Each of the 6 crystals of space group R-3m that contain chlorine in this table has its band gap, formation energy, volume per atom and lattice parameter c from an LDA calculation run in SIESTA 5.4.2. Compared with measurements, LDA usually gives slightly smaller volumes and hence slightly higher densities.

```
crystal   band gap (eV)  formation energy (eV/atom)  volume per atom (Å³)   c (Å)
K2BrCl             4.63                      -2.184                30.329  21.639
Ba2PCl             1.08                      -1.901                32.923  21.946
ZrCl               0.00                      -1.612                21.172  25.943
HfCl               0.00                      -1.574                20.256  25.803
Zn3CdCl8           4.04                      -1.319                20.774  16.983
LiAgCl2            2.61                      -1.317                17.727  18.315
```

As a rule, though not without exceptions, the band gap is smaller where the lattice parameter c is larger. K2BrCl and Zn3CdCl8 do not fit the pattern. The lattice parameter c of K2BrCl, 21.639 Å, is larger than that of Zn3CdCl8, 16.983 Å, but its band gap is larger: 4.63 eV versus 4.04 eV. With lattice parameters c of 21.639 Å and 21.946 Å, K2BrCl and Ba2PCl are almost level in lattice parameter c, but not in band gap, where they reach 4.63 eV and 1.08 eV.